The table lists the degree of spin polarisation near the Fermi level and magnetocrystalline anisotropy energy of 19 crystals of two elements, calculated with PBEsol in VASP.

| crystal | structure | degree of spin polarisation (%) | magnetic anisotropy, positive for an easy axis (meV/atom) |
|---|---|---|---|
| MnPd7 | Cmmm | 9.10 | -0.007 |
| MnNi5 | Cmmm | 20.34 | 0.013 |
| MnPt7 | Cmmm | 21.74 | 0.080 |
| CoPt7 | Fm-3m | 33.44 | 0.000 |
| FePd3 | P4/mmm | 38.63 | 0.009 |
| CrRh3 | Cu3Au type | 39.81 | 0.000 |
| MnNi7 | Cmmm | 45.35 | -0.012 |
| Mn3Ga | Cu3Au type | 47.96 | 0.000 |
| MnS | wurtzite | 48.92 | -0.009 |
| Mn3Ge | P6_3/mmc | 51.16 | -0.152 |
| FeNi2 | CdI2 type | 51.32 | 0.103 |
| Mn3Al | P6_3/mmc | 57.26 | -0.157 |
| FeNi3 | Cu3Au type | 59.90 | -0.005 |
| Mn3Ge | Cu3Au type | 62.10 | 0.000 |
| CoNi | WC type | 70.74 | 0.082 |
| Co3Ni2 | P-3m1 | 71.82 | 0.019 |
| CoNi | P4/nmm | 74.89 | -0.017 |
| CoPd | Pmma | 76.06 | 0.007 |
| MnCo | CsCl type | 80.22 | 0.000 |

No clear trend links the degree of spin polarisation near the Fermi level to the magnetocrystalline anisotropy energy here. The highest magnetocrystalline anisotropy energy in the table belongs to FeNi2, at 0.103 meV/atom, and the lowest to Mn3Al, at -0.157 meV/atom.